Below are band gap, ionisation energy and electron affinity for 14 films that contain selenium. All numbers come from our own r2SCAN calculations in VASP 6.6.1. The structures come from an earlier relaxation with PBEsol, a different method from the one used here.

```
crystal          crystal structure                    film  band gap (eV)  ionisation energy (eV)  electron affinity (eV)
MgCdSe2(110)                 I-42d                   4.2 Å           2.91                    6.34                   3.432
BeSe(110)              zinc blende                  10.9 Å           2.84                    6.25                   3.413
ScCuSe2(110)                 I-42d                   8.0 Å           1.02                    6.03                   5.011
Hf3Se2O4(100)                    –  8 Å, Se at the surface           1.16                    5.97                   4.815
CdCu2GeSe4(100)              I-42m                   8.6 Å           0.82                    5.68                   4.857
Hg5Se4S(11-20)                 R3m                   6.5 Å           0.97                    5.51                   4.537
Bi2Se2O(100)                P4/nmm                   8.1 Å           1.01                    5.43                   4.416
Bi2SeO2(101)                I4/mmm                   3.7 Å           1.99                    5.26                   3.274
Ga2HgSe2(010)                 C2/m                   3.7 Å           1.48                    5.23                   3.752
Sb4Te3Se3(010)                C2/m                   8.3 Å           1.03                    5.05                   4.019
OsSe2(001)                    Pa-3                   5.9 Å           0.34                    4.91                   4.570
Te2Se(100)                      C2                  14.4 Å           0.63                    4.78                   4.147
SnPbTeSe(11-20)                R3m                   8.7 Å           0.97                    4.70                   3.733
PbSe(110)                rock salt                  10.8 Å           0.21                    4.47                   4.259
```

The ionisation energy and the band gap tend to rise together here: a higher ionisation energy usually comes with a larger band gap. Not every pair follows the pattern. For CdCu2GeSe4(100) and Sb4Te3Se3(010), the ionisation energies are 5.68 eV and 5.05 eV, so CdCu2GeSe4(100) has the higher ionisation energy, yet the band gaps are 0.82 eV and 1.03 eV, and the band gap of CdCu2GeSe4(100) is the smaller one. The band gap is largest for MgCdSe2(110) (2.91 eV) and smallest for PbSe(110) (0.21 eV).